11 films that contain aluminium, each with its ionisation energy, electron affinity and minimum direct gap. The numbers come from my PBEsol+D3 calculations in GPAW 26.7.0. I relaxed all crystal structures with PBE before these calculations.

```
crystal               crystal structure                     film  ionisation energy (eV)  electron affinity (eV)  minimum direct gap (eV)
AlGa3As2P2(010)                      Cm                    6.0 Å                   5.274                   4.881                     0.49
Al5Ga5Sb4As6(11-20)                   –  10 Å, Sb at the surface                   4.665                   4.321                     0.56
GaAlP2(100)                       P-4m2                    5.8 Å                   5.608                   5.137                     0.62
AlIn2AsP2(11-20)                   P3m1                    6.2 Å                   5.272                   4.644                     0.77
Al3Ga3Sb3As2P(10-10)               P31m                    6.3 Å                   5.089                   4.691                     0.82
Al5Ga5As6P4(11-20)                    –   10 Å, P at the surface                   5.309                   4.518                     0.99
Al2PN(11-20)                       P3m1                    8.7 Å                   4.996                   3.962                     1.03
AlGaInAs3(11-20)                   P3m1                    4.2 Å                   5.399                   3.720                     1.72
GaAlN2(100)                      Pmn2_1                    9.5 Å                   5.926                   3.591                     2.33
LiAlO2(001)                    P4_12_12                    6.3 Å                   6.343                   2.541                     3.80
Al2O3(0001)                        R-3c                    8.7 Å                   6.550                   1.850                     4.72
```

The minimum direct gap is largest for Al2O3(0001), with 4.72 eV, and smallest for AlGa3As2P2(010), with 0.49 eV. A larger electron affinity tends to go with a smaller minimum direct gap, though not in every case. Al3Ga3Sb3As2P(10-10) and Al5Ga5Sb4As6(11-20) go against this. Al3Ga3Sb3As2P(10-10) has the larger electron affinity (4.691 eV against 4.321 eV), yet its minimum direct gap is larger: 0.82 eV against 0.56 eV. Mean minimum direct gap: 0.79 eV for the 6 crystals that contain phosphorus, 2.63 eV for the rest.